# Computed mean nearest-neighbour distance, minimum optical phonon frequency and heat capacity at 300 K for crystals of two elements

I ran PET-OMAD-S calculations in UPET 0.3.1 for 11 crystals of two elements, and the table below gives the mean nearest-neighbour distance, minimum optical phonon frequency and heat capacity at 300 K that came out of them. The mean atomic mass in the table is not a result of the calculations but follows directly from the formula.

| crystal | mean atomic mass (u) | mean nearest-neighbour distance (Å) | min. optical phonon at Γ (cm⁻¹) | isobaric heat capacity at 300 K (J/(K·mol of atoms)) |
|---|---|---|---|---|
| Na2O (antifluorite) | 20.7 | 2.40 | 237.7 | 23.1 |
| AlF3 (R-3c) | 21.0 | 1.81 | 86.8 | 19.1 |
| Si7Ge (R3m) | 33.7 | 2.36 | 70.2 | 20.5 |
| Al3Ag (P4/mmm) | 47.2 | 2.82 | 79.5 | 24.1 |
| V3Ge (Pm-3n) | 56.4 | 2.42 | 136.5 | 23.4 |
| CaCu5 (P6/mmm) | 59.6 | 2.54 | 90.3 | 24.2 |
| FeSe2 (Pa-3) | 71.3 | 2.36 | 135.1 | 23.0 |
| MgPt (WC type) | 109.7 | 2.70 | 171.7 | 23.6 |
| AuSb2 (Pa-3) | 146.8 | 2.77 | 45.5 | 24.7 |
| AgPt (P-3m1) | 151.5 | 2.76 | 43.0 | 24.7 |
| LaIr2 (cubic Laves) | 174.5 | 2.86 | 52.4 | 24.9 |

The heat capacity at 300 K follows the mean nearest-neighbour distance fairly well, in the sense that crystals whose mean nearest-neighbour distance is larger mostly have a higher heat capacity at 300 K too. Not every pair fits, though. Al3Ag has a mean nearest-neighbour distance of 2.82 Å and AgPt one of 2.76 Å, so Al3Ag is the one with the larger mean nearest-neighbour distance, and still its heat capacity at 300 K of 24.1 J/(K·mol of atoms) is lower than the 24.7 J/(K·mol of atoms) of AgPt. Of all the crystals in the table, LaIr2 has the highest heat capacity at 300 K, at 24.9 J/(K·mol of atoms), while AlF3 has the lowest, at 19.1 J/(K·mol of atoms).